**Crystals that contain tantalum: volume per atom, minimum optical phonon frequency and density of states near the Fermi level**

So far, 14 crystals that contain tantalum have been calculated with rev-vdW-DF2 in CP2K 2026.2, and their volume per atom, minimum optical phonon frequency and density of states near the Fermi level are listed in the table. The column of mean atomic masses follows from each formula and needs no calculation.

```
crystal,structure,volume per atom (Å³),min. optical phonon at Γ (cm⁻¹),DOS within 0.2 eV of the Fermi level (states/eV per atom),mean atomic mass (u)
TaSn,P6_3/mmc,27.85,-43,1.165,150
TaWTe4,P-6m2,27.28,17,0.512,146
TaPbSe2,P-6m2,24.99,22,0.423,137
TaSnSe4,P-6m2,24.06,13,0.583,103
HfTaSe4,P-6m2,23.18,11,0.500,113
TaPtSnS6,P3m1,20.38,23,0.242,76
HfTaGe2,P4/mmm,19.04,36,0.508,126
TiTaSiGe,Pmmm,15.92,29,0.471,82
TaRh3,Cu3Au type,14.58,121,0.540,122
TaNbN,P4/nmm,13.01,99,0.585,96
TaC,P6_3/mmc,13.01,172,0.419,96
TaMoN,P4/nmm,12.29,113,0.262,97
ZrTaNb2N4,P-6m2,11.01,94,0.226,64
TaN,WC type,10.75,519,0.030,97
```

As a rule, a higher minimum optical phonon frequency goes along with a smaller volume per atom in this table. For TaRh3 and ZrTaNb2N4, things go the other way: TaRh3 leads in minimum optical phonon frequency with 121 cm⁻¹ against 94 cm⁻¹, but its volume per atom is larger, at 14.58 Å³ compared with 11.01 Å³.

Another exception concerns TaWTe4 and HfTaSe4. With 17 cm⁻¹ against 11 cm⁻¹, TaWTe4 has the higher minimum optical phonon frequency of the two, but its volume per atom (27.28 Å³) is larger than that of HfTaSe4 (23.18 Å³). On average, the minimum optical phonon frequency comes to 206 cm⁻¹ for the 4 crystals that contain nitrogen, against 40 cm⁻¹ for the rest. For minimum optical phonon frequency, the range runs from -43 cm⁻¹ for TaSn up to 519 cm⁻¹ for TaN. In the phonon table, negative frequencies stand for imaginary ones. Where they appear, the structure is not stable in this form.